For 13 crystals of three elements, the Fermi velocity and density of states near the Fermi level given here were calculated with PW91, using Quantum ESPRESSO 7.5. Relaxation of the crystal structures had been carried out beforehand with PBEsol. The mean atomic mass in the table is not a result of the calculations but follows directly from the chemical formula.

```
crystal	mean Fermi velocity (×10⁵ m/s)	DOS within 0.2 eV of the Fermi level (states/eV per atom)	mean atomic mass (u)
TaVN2 (P4/mmm)	4.82	0.74	65.0
MgScAg2 (Heusler)	5.21	0.67	71.3
WMoN2 (P3m1)	3.71	0.65	77.0
Ti2SeS (P-6m2)	2.49	0.54	51.7
InAuP2 (R3m)	6.17	0.54	93.4
InAuSb2 (P3m1)	6.51	0.52	138.8
HgSiBi2 (P3m1)	4.53	0.52	161.7
ZnCuSe2 (R3m)	4.54	0.48	71.7
InAu2Pd (P4/mmm)	7.17	0.42	153.8
CuSbTe2 (R-3m)	8.77	0.34	110.1
Hg2AsI (P3m1)	6.59	0.31	150.8
AgSbTe2 (R-3m)	7.17	0.27	121.2
CoPtO2 (R-3m)	6.71	0.15	71.5
```

A tendency can be seen for the Fermi velocity to be lower in those crystals whose density of states near the Fermi level is higher. An exception is TaVN2 compared with Ti2SeS: its density of states near the Fermi level is higher, 0.74 states/eV per atom against 0.54 states/eV per atom, yet its Fermi velocity, 4.82 ×10⁵ m/s, is higher than the 2.49 ×10⁵ m/s of Ti2SeS. The 3 crystals that contain antimony have a mean Fermi velocity of 7.48 ×10⁵ m/s, against 5.19 ×10⁵ m/s for the remaining entries. At the upper end of the Fermi velocity values stands CuSbTe2, with 8.77 ×10⁵ m/s. At the lower end stands Ti2SeS, with 2.49 ×10⁵ m/s.